Calculated basal-plane Drude plasma energy, elastic constant C12 and elastic constant C33 for 11 crystals of three elements follow. Method: PBEsol, program: VASP 6.6.1.

| crystal | structure | basal-plane Drude plasma energy (eV) | C12 (GPa) | C33 (GPa) |
|---|---|---|---|---|
| Rh2WMo | P4/mmm | 7.511 | 99.99 | 518 |
| Cu2SnBi | P-6m2 | 7.980 | 75.21 | 144 |
| Ti3Zn2W | P4/mmm | 4.089 | 131.89 | 170 |
| TiWN2 | P-6m2 | 2.226 | 207.61 | 762 |
| Ti3CN2 | P-3m1 | 6.566 | 145.96 | 532 |
| HfTaC2 | P-3m1 | 5.029 | 132.32 | 699 |
| SrNi2Ge2 | I4/mmm | 5.298 | 34.99 | 104 |
| TiTaW2 | P4mm | 7.121 | 180.13 | 294 |
| BaFe2P2 | I4/mmm | 3.251 | 68.66 | 119 |
| VMoC2 | P-3m1 | 5.046 | 156.69 | 665 |
| NbWMo2 | P4/mmm | 7.814 | 223.39 | 476 |

The table shows a tendency for elastic constant C33 to follow elastic constant C12. Crystals with a higher elastic constant C12 mostly have a higher elastic constant C33. NbWMo2 and HfTaC2 break the pattern. Elastic constant C12: 223.39 GPa for NbWMo2, 132.32 GPa for HfTaC2. Elastic constant C33: 476 GPa for NbWMo2, 699 GPa for HfTaC2, so the elastic constant C33 of NbWMo2 is lower. A further case runs against the trend. Rh2WMo has an elastic constant C12 of 99.99 GPa and an elastic constant C33 of 518 GPa, while TiTaW2 has 180.13 GPa and 294 GPa, so TiTaW2 has the higher elastic constant C12 of the two, yet its elastic constant C33 is lower. Averaged over the 3 crystals that contain carbon, elastic constant C33 is 632 GPa. Over the remaining crystals it is 323 GPa.